### Computed change in volume per atom and distance to the site's neighbours of selected point defects in crystals that contain sulfur

This table collects calculated change in volume per atom and distance to the site's neighbours for 9 point defects in crystals that contain sulfur. The calculations were carried out in VASP with PBEsol.

```
crystal  crystal structure                      defect  change in volume (%)  mean distance to neighbours (Å)
PtS               P4_2/mmc                     6.25% P                   0.1                             2.29
ZnHgS2                P3m1                      25% Ga                  -1.2                             2.36
Ti3NiS6                R-3                    16.7% Pt                   1.8                             2.43
ZnS                 P6_3mc                    5.56% Ga                   1.3                             2.44
Zr2CS             P6_3/mmc   P-doped, cell of 32 atoms                   2.5                             2.47
AgGaS2               I-42d                    12.5% Cd                   2.0                             2.55
CuAgS                 Cmcm  Cd-doped, cell of 24 atoms                  -1.0                             2.70
SnPb4S5               R-3m                    6.25% Ga                  -1.5                             2.86
CdZnS2                P3m1                     12.5% I                   7.6                             2.93
```

Of the crystals in the table, CdZnS2 with 12.5% I has the largest change in volume per atom (7.6 %) and SnPb4S5 with 6.25% Ga has the smallest change in volume per atom (-1.5 %). In this table there is no clear relationship between the distance to the site's neighbours and the change in volume per atom.